# Calculated volume per atom, density and formation energy of crystals that contain cobalt

The table below lists the calculated volume per atom, density and formation energy of 10 crystals that contain cobalt, obtained with PBE in GPAW. Only the mean atomic mass is not computed here. It is fixed by the formula of each crystal.

```
crystal       structure  volume per atom (Å³)  mean atomic mass (u)  density (g/cm³)  formation energy (eV/atom)
MnCo2RuGe2        P-3m1                  12.7                    70             9.14                       -0.20
Ti2Co3Si3Ge        Amm2                  13.2                    48             6.00                       -0.45
CoIrSi2            P2_1                  12.4                    77            10.32                       -0.55
AlCo6W            P-6m2                  11.6                    71            10.14                       -0.10
Al7Co2Ni2Cu4       P3m1                  14.2                    45             5.28                       -0.14
BaCo2As2         I4/mmm                  20.0                    81             6.72                       -0.60
Al2CoNi            Pmm2                  12.5                    43             5.72                       -0.35
TiCoGe2          P4/mmm                  14.1                    63             7.45                       -0.24
CoNiP2            P-3m1                  12.3                    45             6.04                       -0.45
Mn2ZnCoF8          P2/m                  12.9                    32             4.14                       -2.13
```

Of all entries, AlCo6W shows the highest formation energy, -0.10 eV/atom, and Mn2ZnCoF8 the lowest, -2.13 eV/atom. Within this table, the formation energy and the density show no clear relation to each other.